### Computed mean nearest-neighbour distances for a set of crystals of space group Amm2

We calculated the mean nearest-neighbour distances of 8 crystals of space group Amm2 with r2SCAN, using GPAW 26.7.0, and collect the results in the table below. The mean atomic mass listed in the table is not a calculated quantity but follows directly from the chemical formula.

```
crystal     mean nearest-neighbour distance (Å)  mean atomic mass (u)
LiAg3Pd2H4                                1.815                  54.7
Ba2ScTaO6                                 2.151                  59.7
Pd5IrSi2Ge                                2.433                  94.8
Cu8SbAs3                                  2.494                  71.2
CaLaAuSi3                                 2.644                  76.7
SrLaAuSi3                                 2.681                  84.6
BaLaAuSi3                                 2.709                  92.9
K4Li2AsP                                  2.871                  34.5
```

No systematic correlation between the mean atomic mass and the mean nearest-neighbour distance is apparent in these data. Among the crystals considered, K4Li2AsP has the largest mean nearest-neighbour distance (2.871 Å), whereas LiAg3Pd2H4 has the smallest mean nearest-neighbour distance (1.815 Å).